# Calculated mean nearest-neighbour distance and density for crystals of four elements

The following 6 crystals of four elements were calculated with SevenNet-l3i5+D3(BJ). The program was SevenNet 0.13.0. The table shows their mean nearest-neighbour distance and density. Unlike the other columns, the mean atomic mass requires no calculation. The formula determines it.

```
crystal           mean atomic mass (u)  mean nearest-neighbour distance (Å)  density (g/cm³)
Ba2LaNbO6 (C2/m)                 60.25                               2.1988              6.1
MgCd2HgSe4 (Cm)                  95.70                               2.6149              5.6
Zn7HgSe2S6 (Cm)                  63.03                               2.3606              5.0
NaAs3H2O9 (P-1)                  26.25                               1.5688              3.7
Mg2HfTiO6 (R3)                   37.10                               1.9714              5.7
WMo2Se2S4 (Cm)                   73.55                               2.4326              6.8
```

The mean nearest-neighbour distance reaches its maximum for MgCd2HgSe4 and its minimum for NaAs3H2O9. The two values are 2.6149 Å and 1.5688 Å. Every crystal holds the same place in the order by mean nearest-neighbour distance as in the order by mean atomic mass.